The following 9 crystals of space group P6_3/mmc that contain indium are shown with density and volume per atom. The calculations used PBEsol and were run in the unnamed code. The mean atomic mass comes from the chemical formula, not from the calculations.

| crystal | density (g/cm³) | volume per atom (Å³) | mean atomic mass (u) |
|---|---|---|---|
| Nb2InC | 8.38 | 15.5 | 78.2 |
| Ti2InN | 6.65 | 14.0 | 56.1 |
| Zr2InN | 7.58 | 17.0 | 77.8 |
| In2Sb | 7.41 | 26.2 | 117.1 |
| Ti2InC | 6.30 | 14.7 | 55.6 |
| InSe | 5.83 | 27.6 | 96.9 |
| Zn2GaInO5 | 6.22 | 11.7 | 43.9 |
| In2Bi | 8.72 | 27.8 | 146.2 |
| In | 7.46 | 25.6 | 114.8 |

In general, the larger the volume per atom, the higher the mean atomic mass. This does not hold for Zr2InN and Nb2InC. Zr2InN has the larger volume per atom of the two, 17.0 Å³ against 15.5 Å³. Its mean atomic mass of 77.8 u is lower than the 78.2 u of Nb2InC. The volume per atom ranges from 11.7 Å³ for Zn2GaInO5 to 27.8 Å³ for In2Bi. Compare InSe and In2Bi. Their volume per atom is almost equal (27.6 Å³ and 27.8 Å³), but their mean atomic mass is not (96.9 u and 146.2 u).